**A table of band gap and density for crystals that contain nitrogen**

The table lists the band gap and density of 7 crystals that contain nitrogen, calculated with HSE06+D3(BJ) in the unnamed code.

\begin{tabular}{lrrr}
\hline
crystal & structure & band gap (eV) & density (g/cm³) \\
\hline
H3C8N2O2 & P2\_1 & 2.10 & 1.62 \\
C4S3N5 & P-1 & 0.00 & 2.19 \\
CuH12C4I2N20 & P4nc & 2.83 & 2.30 \\
TeH4CN2 & P2\_1/c & 4.01 & 2.49 \\
TeH4C9N2 & C2/m & 0.00 & 2.57 \\
HgH4C3I2N & P-1 & 3.25 & 4.46 \\
W2N3 & P6\_3/mmc & 0.00 & 12.77 \\
\hline
\end{tabular}

No crystal in the table exceeds W2N3 in density, at 12.77 g/cm³, and none falls below H3C8N2O2, at 1.62 g/cm³. Across the table, the density varies without evident dependence on the band gap.